## Density and lattice parameter a for crystals of space group Pm-3m that contain nitrogen: calculated values

Below, the density and lattice parameter a are listed for 8 crystals of space group Pm-3m that contain nitrogen. These values were obtained from calculations with LDA in Quantum ESPRESSO. The mean atomic mass in the table was not calculated but follows from the formula of each crystal.

```
crystal  density (g/cm³)  a (Å)  mean atomic mass (u)
Ti4C3N               5.3   4.24                    30
Mn3NiN               8.3   3.62                    48
Mn3GaN               8.2   3.69                    50
Zr4C3N               7.0   4.61                    52
Fe3RhN               9.2   3.71                    57
Ga3AlN4              6.8   4.15                    37
Mg3NF3               3.3   4.16                    21
Hf4C3N              13.5   4.55                    96
```

Of all crystals listed, Zr4C3N has the largest lattice parameter a, at 4.61 Å, and Mn3NiN the smallest, at 3.62 Å. When the crystals are compared by lattice parameter a and by density, no clear connection between the two is found.

The 3 crystals that contain carbon have a mean lattice parameter a of 4.47 Å, and the others one of 3.87 Å. When one element is exchanged for heavier members of the same group, as in Ti4C3N 4.24 Å, Zr4C3N 4.61 Å, Hf4C3N 4.55 Å, the lattice parameter a does not rise or fall throughout.